### Calculated surface energy, ionisation energy and mean nearest-neighbour distance for films with (110) faces

The values in the table were obtained from PBEsol calculations in Quantum ESPRESSO 7.5 and cover the surface energy, ionisation energy and mean nearest-neighbour distance of 11 films with (110) faces.

```
crystal,crystal structure,film,surface energy (J/m²),ionisation energy (eV),mean nearest-neighbour distance (Å)
NbN(110),I4_1md,6.1 Å,3.10,3.0,2.1204
Y2Sc3N5(110),I4/mmm,9.3 Å,1.05,3.3,2.2172
ScInN2(110),P4/mmm,4.5 Å,1.03,3.9,2.1795
GaAlN2(110),P4/mmm,10.3 Å,1.22,4.4,2.0480
Pb2SeS(110),P4/mmm,12.0 Å,0.24,4.4,2.8133
GaP(110),zinc blende,7.7 Å,0.88,5.4,2.3307
InN(110),zinc blende,3.5 Å,1.24,5.6,2.0420
GaN(110),zinc blende,7.9 Å,1.96,5.8,1.9016
SnO2(110),rutile,13.5 Å,1.14,7.5,2.0317
HfTiO4(110),I4_1/amd,4.8 Å,1.03,7.6,1.8752
CsKSiF6(110),F-43m,6.1 Å,0.11,7.8,1.9480
```

The mean nearest-neighbour distance and the ionisation energy mostly ran in opposite directions: crystals with a larger mean nearest-neighbour distance generally showed a lower ionisation energy. Against this tendency, Pb2SeS(110) had a larger mean nearest-neighbour distance than NbN(110) (2.8133 Å against 2.1204 Å) but an ionisation energy that was higher (4.4 eV against 3.0 eV).

For GaAlN2(110) and SnO2(110), the mean nearest-neighbour distance was almost the same (2.0480 Å and 2.0317 Å), while the ionisation energy was clearly different (4.4 eV and 7.5 eV). The highest ionisation energy in the table was found for CsKSiF6(110) (7.8 eV), the lowest ionisation energy for NbN(110) (3.0 eV).